## Computed mean nearest-neighbour distance, formation energy and density for a set of crystals of space group Fm-3m that contain lead

Using PET-OMat-S calculations run in UPET, the mean nearest-neighbour distance, formation energy and density were determined for 13 crystals of space group Fm-3m that contain lead. The results are shown below. The mean atomic mass given in the table is not a calculated result but follows directly from the chemical formula.

```
crystal     mean nearest-neighbour distance (Å)  mean atomic mass (u)  formation energy (eV/atom)  density (g/cm³)
WPb3S6                                    2.645                 99.78                     -0.0738            6.328
Ca6PbBiN2                                 2.664                 68.47                     -0.9121            4.770
Rb2CuPbBr6                                2.899                 92.11                     -1.1891            4.502
Cs2CuPbBr6                                2.920                101.60                     -1.2343            4.857
Na2CuPbBr6                                2.868                 79.61                     -0.9609            4.023
Au3Pb                                     3.003                199.53                      0.0304           15.889
ScTaPb2S6                                 2.629                 83.27                     -0.7942            5.866
K2CuPbBr6                                 2.887                 82.84                     -1.1537            4.104
LaNi2PbS6                                 2.470                 65.59                     -0.5492            5.738
GaPb3                                     3.374                172.83                      0.0755            9.710
InPb3                                     3.427                184.10                      0.0067            9.864
ZnPb3                                     3.351                171.74                      0.1275            9.843
TlPb3                                     3.452                206.49                      0.0048           10.826
```

The density and the formation energy broadly rise together. Where the density is higher, the formation energy is usually higher too. Comparing Cs2CuPbBr6 with Na2CuPbBr6 shows a departure from the tendency: Cs2CuPbBr6 has the higher density (4.857 g/cm³ versus 4.023 g/cm³) but the lower formation energy (-1.2343 eV/atom versus -0.9609 eV/atom). The formation energy decreases monotonically along Na2CuPbBr6 -0.9609 eV/atom, K2CuPbBr6 -1.1537 eV/atom, Rb2CuPbBr6 -1.1891 eV/atom, Cs2CuPbBr6 -1.2343 eV/atom, in which one element is replaced by the next heavier member of its group. The two ends of the range in formation energy are marked by ZnPb3, with 0.1275 eV/atom, and by Cs2CuPbBr6, with -1.2343 eV/atom. Averaged over the 4 crystals that contain copper, the formation energy is -1.1345 eV/atom, compared with -0.2316 eV/atom for the others.